Crystals that contain indium, calculated effective electron mass, Poisson's ratio, elastic constant C11 and band gap

Each row gives effective electron mass, Poisson's ratio, elastic constant C11 and band gap for one of 14 crystals that contain indium. The values come from LDA calculations in VASP.

```
crystal,structure,electron mass (mₑ),Poisson's ratio,C11 (GPa),band gap (eV)
AlIn4As2P3,R3m,0.042,0.2924,119.7,0.42
MgZrInIr,F-43m,1.056,0.3390,179.0,0.77
LuInN2,P3m1,0.152,0.3606,223.9,0.86
YInAg2Se4,I-4,0.181,0.4408,61.9,0.94
YInAg2S4,I-4,0.265,0.4362,71.2,1.31
ScAlInN3,P3m1,0.524,0.2519,428.2,1.58
AlIn3O6,R3,0.221,0.3134,342.7,1.91
AlInO3,R3c,0.306,0.2648,400.2,2.57
AlInO3,R32,0.279,0.3068,379.4,2.68
AlGa2InO6,R3,0.271,0.3098,390.4,2.88
ScInO3,R3c,0.401,0.3282,313.9,2.97
ScInO3,R-3,0.454,0.3249,320.6,3.40
InB3N4,P-43m,0.919,0.2707,477.1,3.41
NaInF4,R-3m,0.529,0.3114,141.8,4.20
```

Crystals with a higher Poisson's ratio mostly have a lower elastic constant C11. ScInO3 (R-3) and AlIn4As2P3 go against this tendency. ScInO3 (R-3) has the higher Poisson's ratio of the two (0.3249 against 0.2924). Yet its elastic constant C11 is higher: 320.6 GPa against 119.7 GPa. The same happens for ScInO3 (R3c) and NaInF4. Of the two, ScInO3 (R3c) has the higher Poisson's ratio (0.3282 vs. 0.3114). Its elastic constant C11 is still higher (313.9 GPa vs. 141.8 GPa). Of the crystals listed, 6 contain aluminium. Their mean Poisson's ratio is 0.2898, against 0.3515 for the others.